Computed band gap, lattice parameter c and mean nearest-neighbour distance for crystals of space group Pnc2

For 13 crystals of space group Pnc2, the table gives the band gap, lattice parameter c and mean nearest-neighbour distance obtained from PBEsol calculations in the unnamed plane-wave code.

```
crystal	band gap (eV)	c (Å)	mean nearest-neighbour distance (Å)
SnSiO4	2.44	5.4036	1.790
TiVO4	0.00	5.4340	1.854
NbAlO4	3.13	5.4449	1.885
TaAlO4	3.63	5.4566	1.891
ZrTiO4	3.16	5.5934	1.906
ScTaO4	3.61	5.6650	1.949
TaVO4	0.00	5.5796	1.951
LuTaO4	3.67	5.7035	1.956
TiTaO4	0.00	5.6222	1.956
HfSnO4	2.98	5.6907	2.031
ZrHfO4	4.44	5.7018	2.035
NbMnC	0.00	5.9186	2.046
Y4S3O3	2.48	6.2601	2.301
```

Where the lattice parameter c is larger, the mean nearest-neighbour distance is usually larger too. With a lattice parameter c of 5.7035 Å, LuTaO4 exceeds HfSnO4 (5.6907 Å) in this respect, yet the mean nearest-neighbour distance of LuTaO4, 1.956 Å, is smaller than that of HfSnO4, 2.031 Å. At 2.301 Å, the mean nearest-neighbour distance of Y4S3O3 is the largest in the set. That of SnSiO4, 1.790 Å, is the smallest.